Volume per atom, band gap and density of crystals that contain lithium

Below are volume per atom, band gap and density of 10 crystals that contain lithium. We calculated them with GPAW at the PBEsol+D3 level. Note on the mass column: these values come from the formulas, not from the calculations.

```
crystal         structure  mean atomic mass (u)  volume per atom (Å³)  band gap (eV)  density (g/cm³)
LiMgAs       half-Heusler                 35.39                18.957            1.2            3.100
LiSe2ClO2            Imm2                 38.72                20.709            0.7            3.105
Li4Mg4BiAs3         P-43m                 46.56                20.369            0.6            3.796
Li3As            P6_3/mmc                 23.94                15.242            0.5            2.608
LiMgBi       half-Heusler                 80.08                24.957            0.7            5.328
Li4Mg4Bi3As         P-43m                 68.90                23.360            0.6            4.898
LiGaS2                R3m                 35.20                17.330            1.1            3.372
Li3Bi            P6_3/mmc                 57.45                19.843            0.3            4.808
LiAlS2              P-4m2                 24.51                17.675            2.0            2.303
Li3P             P6_3/mmc                 12.95                13.998            0.5            1.536
```

On the whole, the mean atomic mass is higher in crystals whose volume per atom is larger. LiSe2ClO2 and Li3Bi go against this tendency. LiSe2ClO2 has the larger volume per atom (20.709 Å³ against 19.843 Å³), but its mean atomic mass is lower (38.72 u against 57.45 u). Among the entries, 4 contain bismuth. Their volume per atom averages 22.132 Å³, while the other crystals average 17.319 Å³. LiMgBi has the largest volume per atom here (24.957 Å³). Li3P has the smallest (13.998 Å³). With PBEsol+D3, calculated band gaps usually come out below the measured values.